I calculated the density, minimum optical phonon frequency and mean nearest-neighbour distance for 15 crystals of four elements with N12, using VASP, and put the results in the table below.

\begin{tabular}{lrrr}
\hline
crystal & density (g/cm³) & min. optical phonon at Γ (cm⁻¹) & mean nearest-neighbour distance (Å) \\
\hline
KIn3P2Te2 (P-4m2) & 4.432 & 18 & 2.7119 \\
NaIn3P2Te2 (P-4m2) & 4.632 & 41 & 2.6686 \\
NiCuPdSb (Pmmm) & 10.263 & 56 & 2.6508 \\
In3AgP2Te2 (P-4m2) & 5.532 & 26 & 2.6303 \\
Sr2ZnBiP (P2\_1/m) & 5.285 & 34 & 2.6239 \\
In3AuP2Te2 (P-4m2) & 6.200 & 20 & 2.6167 \\
LiIn3P2Te2 (P-4m2) & 4.895 & 36 & 2.6107 \\
AlCd2AgSe4 (I-42m) & 5.332 & 37 & 2.4836 \\
AlCd2AuSe4 (I-42m) & 6.075 & 15 & 2.4824 \\
LiAlCd2Se4 (I-42m) & 4.665 & 55 & 2.4693 \\
MgCu2GeSe4 (I-42m) & 5.011 & 56 & 2.4181 \\
Cu2ZnSnS4 (I-42m) & 4.682 & 79 & 2.3099 \\
AlAgSiS4 (I-4) & 3.207 & 66 & 2.1865 \\
Mg2ZnCdO4 (R-3m) & 5.939 & 97 & 2.1324 \\
CuBC4N4 (P-43m) & 1.907 & 102 & 1.2664 \\
\hline
\end{tabular}

The minimum optical phonon frequency ranges from 15 cm⁻¹ for AlCd2AuSe4 up to 102 cm⁻¹ for CuBC4N4. As a rule, a larger mean nearest-neighbour distance goes along with a lower minimum optical phonon frequency in this table, though it doesn't hold for every pair. One exception is NaIn3P2Te2 compared with AlCd2AuSe4: the mean nearest-neighbour distance of NaIn3P2Te2 is larger (2.6686 Å against 2.4824 Å), but its minimum optical phonon frequency is higher, at 41 cm⁻¹ against 15 cm⁻¹. The same thing happens with NiCuPdSb and LiIn3P2Te2. The mean nearest-neighbour distance of NiCuPdSb is larger than that of LiIn3P2Te2 (2.6508 Å vs. 2.6107 Å), yet its minimum optical phonon frequency is higher (56 cm⁻¹ vs. 36 cm⁻¹). For LiIn3P2Te2 36 cm⁻¹, NaIn3P2Te2 41 cm⁻¹, KIn3P2Te2 18 cm⁻¹, where only one element is replaced by the next one down its group, the minimum optical phonon frequency changes direction along the way.